**Point defects in crystals that contain titanium: defect formation energy and maximum shift of a host atom**

This table contains 6 point defects in crystals that contain titanium. Their defect formation energy and maximum shift of a host atom were not taken from experiment but calculated with LDA in SIESTA 5.4.2.

| crystal | crystal structure | defect | defect formation energy (eV) | max. shift of a host atom (Å) |
|---|---|---|---|---|
| TiWSeS3 | P3m1 | Ti vacancy, cell of 23 atoms | 4.668 | 0.999 |
| TiS2 | CdI2 type | N interstitial, +1% biaxial strain in the (0001) plane, cell of 28 atoms | 0.674 | 0.842 |
| TiMoS4 | P-6m2 | S vacancy (next to 3 Ti), cell of 23 atoms | 2.210 | 0.533 |
| TiO2 | P6_222 | O interstitial, cell of 28 atoms | 0.473 | 0.478 |
| ZrTiTe2Se2 | P2/m | Zr vacancy, −0.8% biaxial strain in the (001) plane, cell of 23 atoms | 4.820 | 0.277 |
| TiSnSeS3 | P3m1 | S-on-Sn antisite, cell of 24 atoms | 1.902 | 0.113 |

The largest maximum shift of a host atom in the table is found for the Ti vacancy in TiWSeS3 (0.999 Å), the smallest for the S-on-Sn antisite in TiSnSeS3 (0.113 Å). From these values, no systematic dependence of the maximum shift of a host atom on the defect formation energy can be identified.